We calculated mean nearest-neighbour distance, minimum optical phonon frequency, maximum zone-centre phonon frequency without LO shift and formation energy for 14 crystals that contain silicon. The method was SevenNet-l3i5 and the program was SevenNet 0.13.0. The results are collected in the table below.

| crystal | structure | mean nearest-neighbour distance (Å) | min. optical phonon at Γ (cm⁻¹) | max. phonon at Γ, no LO shift (cm⁻¹) | formation energy (eV/atom) |
|---|---|---|---|---|---|
| Si7Ge4PbC4 | P3m1 | 2.08 | 21.52 | 810 | 0.39 |
| VSi2C3 | P3m1 | 1.88 | 40.31 | 857 | -0.10 |
| Cu2HgSiTe4 | Pmn2_1 | 2.61 | 27.25 | 323 | -0.12 |
| CoNiSiGe | Pmc2_1 | 2.32 | 126.97 | 379 | -0.42 |
| Ti2Co2NiSi4 | P3m1 | 2.35 | 91.42 | 399 | -0.45 |
| Co2Ni2Si3Ge | Pm | 2.30 | 136.44 | 387 | -0.46 |
| Co2NiIrSi8 | R3m | 2.31 | 47.53 | 405 | -0.47 |
| NbVMoSi6 | P2 | 2.51 | 111.55 | 390 | -0.48 |
| PdPt2Si3 | P4mm | 2.48 | 35.75 | 367 | -0.55 |
| NiIr3Si3Ge | Pm | 2.41 | 71.09 | 392 | -0.57 |
| ZrTaSiC | R3m | 2.36 | 126.28 | 553 | -0.71 |
| TiSi | Pnma | 2.48 | 156.75 | 438 | -0.80 |
| SiGePb2O8 | Cmm2 | 1.91 | 74.86 | 710 | -1.35 |
| SiSb2O5 | Cmc2_1 | 1.83 | -32.54 | 992 | -1.82 |

Most crystals with a larger mean nearest-neighbour distance have a lower maximum zone-centre phonon frequency without LO shift. This is a tendency, not a strict rule. The tendency does not hold everywhere. Take TiSi and Co2Ni2Si3Ge. The mean nearest-neighbour distance of TiSi is 2.48 Å and that of Co2Ni2Si3Ge is 2.30 Å, so TiSi has the larger mean nearest-neighbour distance. Even so, the maximum zone-centre phonon frequency without LO shift of TiSi is higher than that of Co2Ni2Si3Ge, 438 cm⁻¹ compared with 387 cm⁻¹. Averaged over the 3 crystals that contain carbon, the maximum zone-centre phonon frequency without LO shift is 740 cm⁻¹. Averaged over all other crystals, it is 471 cm⁻¹. Of all the crystals here, SiSb2O5 has the highest maximum zone-centre phonon frequency without LO shift, with 992 cm⁻¹. The lowest maximum zone-centre phonon frequency without LO shift is found for Cu2HgSiTe4, with 323 cm⁻¹.

Some frequencies in the table are negative. By convention, these are imaginary frequencies, and they show that the structure is not stable in the form given here.